# Films that contain arsenic: mean nearest-neighbour distance, ionisation energy, electron affinity and minimum direct gap

The table lists mean nearest-neighbour distance, ionisation energy, electron affinity and minimum direct gap for 10 films that contain arsenic. We compute every value with LDA, running the unnamed code.

| crystal | crystal structure | film | mean nearest-neighbour distance (Å) | ionisation energy (eV) | electron affinity (eV) | minimum direct gap (eV) |
|---|---|---|---|---|---|---|
| Ga3AsP2(11-20) | P3m1 | 5.8 Å | 2.335 | 5.4 | 5.24 | 0.504 |
| Ga2AsP(11-20) | R3m | 9.7 Å | 2.342 | 5.3 | 4.56 | 1.028 |
| Zn2AsBr(11-20) | R3m | 8.1 Å | 2.364 | 5.5 | 4.32 | 1.144 |
| In4As3N(11-20) | R3m | 8.1 Å | 2.406 | 5.3 | 4.64 | 0.609 |
| AlAs(10-10) | wurtzite | 13.9 Å | 2.408 | 5.5 | 4.11 | 1.581 |
| Ga2BiAs(11-20) | R3m | 8.4 Å | 2.495 | 4.6 | 4.10 | 0.619 |
| AlGaBiAs(11-20) | R3m | 10.5 Å | 2.503 | 4.7 | 4.38 | 0.279 |
| In3AsP2(11-20) | P3m1 | 8.3 Å | 2.518 | 5.3 | 4.19 | 1.079 |
| Hg2AsI(11-20) | R3m | 6.7 Å | 2.564 | 5.7 | 4.17 | 1.481 |
| NaYAsBr(11-20) | R3m | 12.4 Å | 2.763 | 4.4 | 2.94 | 1.519 |

When the mean nearest-neighbour distance goes up, the electron affinity mostly goes down. Take AlGaBiAs(11-20) and AlAs(10-10). The mean nearest-neighbour distance of AlGaBiAs(11-20) is larger, 2.503 Å against 2.408 Å, but its electron affinity, 4.38 eV, is larger than that of AlAs(10-10), 4.11 eV. The same thing happens with In3AsP2(11-20) and Ga2BiAs(11-20). Going from Ga2BiAs(11-20) to In3AsP2(11-20), the mean nearest-neighbour distance rises from 2.495 Å to 2.518 Å, and still the electron affinity of In3AsP2(11-20), at 4.19 eV, is larger than the 4.10 eV of Ga2BiAs(11-20). If we scan the mean nearest-neighbour distance column, NaYAsBr(11-20) comes out on top and Ga3AsP2(11-20) ends up at the bottom.